### A table of computed volume per atom and density for crystals that contain antimony

We report the volume per atom and density of 8 crystals that contain antimony. All values were computed with r2SCAN in GPAW 26.7.0.

```
crystal           volume per atom (Å³)  density (g/cm³)
Ni3Cu3Sb2 (Pmm2)                 13.39            9.461
LiZnSb (P4/nmm)                  20.94            5.129
AlSb (CsCl type)                 21.97            5.621
CaZn2Sb2 (P-3m1)                 25.43            5.411
In2SbAs (P4/mmm)                 25.55            6.928
Na3SbSe4 (I-43m)                 26.29            3.999
Ge2BiSb3Te8 (Pm)                 31.50            6.554
GaIn2Sb3 (P3m1)                  32.85            5.600
```

In this set, the volume per atom does not follow the density in any clear way. Mean atomic mass in u, divided by volume per atom in Å³ and multiplied by 1.6605, gives the density in g/cm³. The density reaches its maximum of 9.461 g/cm³ for Ni3Cu3Sb2. Its minimum, 3.999 g/cm³, belongs to Na3SbSe4.